# Calculated values of elastic constant C13 and minimum optical phonon frequency for crystals that contain gold

We calculate the elastic constant C13 and minimum optical phonon frequency of 11 crystals that contain gold with SevenNet-0 in SevenNet 0.13.0, and the table below gives the results.

| crystal | structure | C13 (GPa) | min. optical phonon at Γ (cm⁻¹) |
|---|---|---|---|
| In7Au4Sb | R3m | 42.9 | 13.5 |
| K5AuCO | R3m | -0.2 | 18.2 |
| K5AuSeC | R3m | 1.4 | 31.7 |
| GaAuTeSe | R3m | 29.8 | 32.2 |
| MgAuSn | P6_3mc | 44.3 | 36.1 |
| Gd2AuSn4 | P-4m2 | 49.8 | 36.2 |
| In2NiAuPd2 | P3m1 | 98.2 | 51.3 |
| InNi2AuBi | P3m1 | 73.5 | 52.0 |
| Nb2Au3 | I4/mmm | 177.9 | 53.6 |
| InAuPdSn | P3m1 | 66.0 | 54.0 |
| AlAuPd6 | P4/mmm | 142.1 | 73.6 |

The minimum optical phonon frequency tends to rise with the elastic constant C13: where the elastic constant C13 is higher, the minimum optical phonon frequency is mostly higher too. The tendency does not hold for In7Au4Sb and K5AuSeC. Although In7Au4Sb has the higher elastic constant C13 of the two, 42.9 GPa against 1.4 GPa, its minimum optical phonon frequency of 13.5 cm⁻¹ is lower than the 31.7 cm⁻¹ of K5AuSeC. Likewise, In2NiAuPd2 shows the higher elastic constant C13 (98.2 GPa, compared with 66.0 GPa for InAuPdSn), while its minimum optical phonon frequency is lower: 51.3 cm⁻¹ against 54.0 cm⁻¹ for InAuPdSn. Averaged over the 3 crystals that contain palladium, the minimum optical phonon frequency is 59.6 cm⁻¹, against 34.2 cm⁻¹ for the remaining crystals. AlAuPd6 has the highest minimum optical phonon frequency in the table, 73.6 cm⁻¹, and In7Au4Sb has the lowest minimum optical phonon frequency, 13.5 cm⁻¹.